The numbers below are calculated, not measured: band gap, electron affinity and ionisation energy for 6 sheets that contain oxygen, obtained with LDA in SIESTA 5.4.2. The crystal structures were relaxed beforehand with rev-vdW-DF2, not with the method used for these values.

| crystal | form | band gap (eV) | electron affinity (eV) | ionisation energy (eV) |
|---|---|---|---|---|
| NiPO3 | 2 layers | 0.32 | 6.95 | 7.27 |
| SnO | 4 layers | 0.42 | 3.91 | 4.33 |
| WO2F2 | 2 layers | 2.25 | 6.53 | 8.79 |
| HfSnO3 | 2 layers | 2.56 | 2.57 | 5.12 |
| PbC2O4 | 2 layers | 2.78 | 3.06 | 5.84 |
| GeSiO3 | 2 layers | 3.16 | 2.49 | 5.66 |

In this set, GeSiO3 has the largest band gap, 3.16 eV, and NiPO3 the smallest, 0.32 eV. On the whole, electron affinity and band gap move in opposite directions here. Where the electron affinity is larger, the band gap is usually smaller. Compare WO2F2 with SnO. Although WO2F2 has the larger electron affinity, 6.53 eV against 3.91 eV, its band gap of 2.25 eV is larger than that of SnO, 0.42 eV.